I have now computed band gap, extinction coefficient at 193 nm and density for 7 crystals of space group P-3m1 with PBEsol, running VASP, and the results are collected in the following table.

<table>
<tr><th>crystal</th><th>band gap (eV)</th><th>extinction coefficient at 193 nm</th><th>density (g/cm³)</th></tr>
<tr><td>BaHfN2O8</td><td>3.11</td><td>1.0</td><td>5.0</td></tr>
<tr><td>BaHfSb2O8</td><td>2.37</td><td>0.9</td><td>5.4</td></tr>
<tr><td>CaAg2S2</td><td>0.77</td><td>1.7</td><td>5.4</td></tr>
<tr><td>Y2Se3</td><td>1.01</td><td>2.2</td><td>5.3</td></tr>
<tr><td>Al7InAs8</td><td>0.00</td><td>2.8</td><td>5.0</td></tr>
<tr><td>BaHfP2O8</td><td>4.46</td><td>0.5</td><td>4.7</td></tr>
<tr><td>BaHfAs2O8</td><td>3.70</td><td>1.0</td><td>5.1</td></tr>
</table>

Broadly, a crystal with a higher extinction coefficient at 193 nm has a smaller band gap in these results. The trend does not hold for BaHfAs2O8 and BaHfSb2O8. Although the extinction coefficient at 193 nm of BaHfAs2O8 is higher (1.0 compared with 0.9), its band gap of 3.70 eV is larger than the 2.37 eV of BaHfSb2O8. Al7InAs8 comes out with the highest extinction coefficient at 193 nm in the table, 2.8, while the lowest extinction coefficient at 193 nm, 0.5, belongs to BaHfP2O8.